Calculated maximum shift of a host atom, outward shift of the neighbours and defect formation energy for point defects in crystals that contain bismuth

This section reports calculated values of the maximum shift of a host atom, outward shift of the neighbours and defect formation energy for 10 point defects in crystals that contain bismuth. All calculations were carried out in SevenNet at the SevenNet-l3i5 level.

| crystal | crystal structure | defect | max. shift of a host atom (Å) | mean outward shift of neighbours (Å) | defect formation energy (eV) |
|---|---|---|---|---|---|
| Na6BiP | P-6m2 | Na vacancy (3-fold site), cell of 23 atoms | 0.2 | −0.1 | 0.7 |
| GaBi | zinc blende | Bi-on-Ga antisite, cell of 32 atoms | 0.3 | 0.3 | 0.4 |
| NiBi | NiAs type | Bi-on-Ni antisite, cell of 32 atoms | 0.3 | 0.2 | 1.7 |
| Bi2Sb2Te5Se | – | Bi vacancy (next to 1 Se and 5 Te), sheet, cell of 19 atoms | 1.9 | 0.0 | 1.5 |
| BiSbO4 | C2/c | Bi-on-Sb antisite, cell of 36 atoms | 0.2 | 0.1 | 2.5 |
| KBiS2 | R-3m | Bi-on-K antisite, cell of 28 atoms | 0.3 | −0.2 | 2.7 |
| Ti4Bi2O11 | C2/m | Bi vacancy, cell of 33 atoms | 0.3 | 0.2 | 5.8 |
| Ge2BiSb3Te8 | P1 | Te vacancy (site 1 of 8), cell of 27 atoms | 0.8 | −0.1 | 0.6 |
| LuScBiSb | R3m | Lu vacancy, cell of 27 atoms | 0.1 | −0.1 | 2.7 |
| Mg2BiO4 | spinel | O vacancy, cell of 27 atoms | 0.2 | 0.1 | 0.7 |

Comparing the columns for defect formation energy and outward shift of the neighbours reveals no consistent trend.

Only neutral defects are treated, and the pure elements serve as the reservoir for exchanged atoms.